**Point defects in crystals that contain phosphorus, calculated density of states near the Fermi level, outward shift of the neighbours, defect formation energy and maximum shift of a host atom**

Below are the calculated density of states near the Fermi level, outward shift of the neighbours, defect formation energy and maximum shift of a host atom of 10 point defects in crystals that contain phosphorus. All values were obtained with r2SCAN in the unnamed plane-wave code.

```
crystal      crystal structure                                             defect  DOS within 0.4 eV of the Fermi level (states/eV per atom)  mean outward shift of neighbours (Å)  defect formation energy (eV)  max. shift of a host atom (Å)
GaInP2                    R-3m                 Ga-on-P antisite, cell of 28 atoms                                                      0.275                                  0.24                         −0.11                          0.430
TaNbP2                      Cm          P vacancy (site 4 of 6), cell of 35 atoms                                                      0.280                                  0.02                          4.44                          0.053
Sc7P3                   P6_3mc                        P vacancy, cell of 39 atoms                                                      0.929                                 −0.03                          0.71                          0.188
MgZn2As2P4               P-42m                       Mg vacancy, cell of 35 atoms                                                      0.268                                 −0.14                          1.74                          0.866
Ga4Sb2AsP                   Cm  Ga-on-Sb antisite (site 1 of 2), cell of 32 atoms                                                      0.143                                 −0.16                          1.19                          0.208
Ga4In2Sb3P3               Pmm2                Sb-on-In antisite, cell of 24 atoms                                                      0.138                                  0.12                          1.87                          0.268
WP2                       C2/m          P vacancy (6-fold site), cell of 35 atoms                                                      0.391                                 −0.01                          1.71                          0.119
LiNiP2O7                    C2          O vacancy (site 4 of 4), cell of 32 atoms                                                      0.110                                  0.88                          1.04                          0.917
NiMoP2                P6_3/mmc                        P vacancy, cell of 31 atoms                                                      0.362                                  0.05                          2.30                          0.111
LiFeP                   P4/nmm                       Fe vacancy, cell of 23 atoms                                                      0.423                                  0.00                          0.98                          0.058
```

At 0.917 Å, the maximum shift of a host atom of the O vacancy in LiNiP2O7 is the largest in the set. That of the P vacancy in TaNbP2, 0.053 Å, is the smallest. Across the table, the maximum shift of a host atom generally falls as the density of states near the Fermi level rises. The tendency does not hold for the P vacancy in Sc7P3 and the P vacancy in TaNbP2. Although the P vacancy in Sc7P3 has the higher density of states near the Fermi level, 0.929 states/eV per atom compared with 0.280 states/eV per atom, its maximum shift of a host atom of 0.188 Å is larger than the 0.053 Å of the P vacancy in TaNbP2. The Ga-on-P antisite in GaInP2 and the P vacancy in TaNbP2 match closely in density of states near the Fermi level (0.275 states/eV per atom, 0.280 states/eV per atom) but not in maximum shift of a host atom (0.430 Å, 0.053 Å). All defects are neutral, and their energies refer to atoms exchanged with the pure elements.